**Table of volume per atom and density: crystals of space group P-3m1**

Below are 10 crystals of space group P-3m1. Their volume per atom and density come from PBEsol calculations run in VASP 6.6.1.

| crystal | volume per atom (Å³) | density (g/cm³) |
|---|---|---|
| C | 5.62 | 3.5 |
| B2O | 8.45 | 2.5 |
| Ni | 10.39 | 9.4 |
| Ga2InN3 | 10.44 | 7.9 |
| BeCd2O3 | 10.58 | 7.4 |
| K2AuH3 | 16.21 | 4.8 |
| SrMn2P2 | 17.41 | 4.9 |
| ScAl2As3 | 18.72 | 4.8 |
| Si | 20.03 | 2.3 |
| Sb | 26.20 | 7.7 |

The density ranges from 2.3 g/cm³ for Si up to 9.4 g/cm³ for Ni. Knowing the volume per atom of a crystal in this set says little about its density. The density of a crystal follows from two numbers: the mean atomic mass in u and the volume per atom in Å³. Their ratio, times 1.6605, is the density in g/cm³.